### Crystals that contain chromium: band gap and net spin moment per atom

Listed: band gap and net spin moment per atom of 16 crystals that contain chromium. All values were calculated with HSE06 in VASP. The calculations used structures previously relaxed with PBE.

| crystal | structure | band gap (eV) | net moment per atom (μB) |
|---|---|---|---|
| YCrO3 | R-3c | 4.517 | 0.000 |
| CrRuO3 | R3c | 2.002 | 0.000 |
| Nb2CrWN4 | P-3m1 | 0.000 | 0.135 |
| SrNbCrPbO6 | F-43m | 3.212 | 0.300 |
| Rb2KCrF6 | Fm-3m | 5.870 | 0.300 |
| K2MgCrF6 | I4/mmm | 4.415 | 0.400 |
| VCrO4 | Cmcm | 3.109 | 0.500 |
| CrGaO3 | R3c | 4.244 | 0.600 |
| CrAuS2 | R-3m | 1.700 | 0.750 |
| MgCr4Se8 | R3m | 0.000 | 0.787 |
| Cr4AlCuS8 | F-43m | 1.546 | 0.857 |
| ZnCr2Se4 | spinel | 1.186 | 0.857 |
| MgCr4Te8 | R-3m | 0.000 | 0.878 |
| CrSe | NiAs type | 0.000 | 2.000 |
| CrSe | wurtzite | 0.000 | 2.000 |
| MnCrTe2 | P4/mmm | 0.000 | 2.250 |

Averaged over the 4 crystals that contain selenium, the band gap is 0.296 eV. Over the remaining crystals it is 2.551 eV. A tendency is seen for the net spin moment per atom to be smaller in crystals whose band gap is larger. An exception is CrAuS2: its band gap is larger than that of Nb2CrWN4 (1.700 eV against 0.000 eV), yet its net spin moment per atom is larger (0.750 μB against 0.135 μB).